The table lists the density and mean nearest-neighbour distance of 8 crystals that contain zirconium, calculated with MACE-MPA-0 in MACE.

| crystal | density (g/cm³) | mean nearest-neighbour distance (Å) |
|---|---|---|
| ZrAu4 (Pnma) | 15.8 | 2.9080 |
| ZrFe6Si5Ge (P-6m2) | 6.5 | 2.4165 |
| Zr3HfO8 (Pm) | 6.5 | 2.1157 |
| ZrSn3O8 (Immm) | 6.2 | 2.0969 |
| Zr2GeO6 (P-3m1) | 6.0 | 2.1116 |
| Ba2ZrTiO6 (Fm-3m) | 6.0 | 2.2046 |
| ZrHf2GeO8 (Pm) | 4.5 | 1.9234 |
| Li4Zr2SiGeO10 (P-4m2) | 3.7 | 1.8531 |

At the top of the mean nearest-neighbour distance scale stands ZrAu4 with 2.9080 Å, at the bottom Li4Zr2SiGeO10 with 1.8531 Å. Crystals with a higher density tend to have a larger mean nearest-neighbour distance as well. ZrSn3O8 is an exception: its density is higher than that of Ba2ZrTiO6 (6.2 g/cm³ against 6.0 g/cm³), yet its mean nearest-neighbour distance is smaller (2.0969 Å against 2.2046 Å).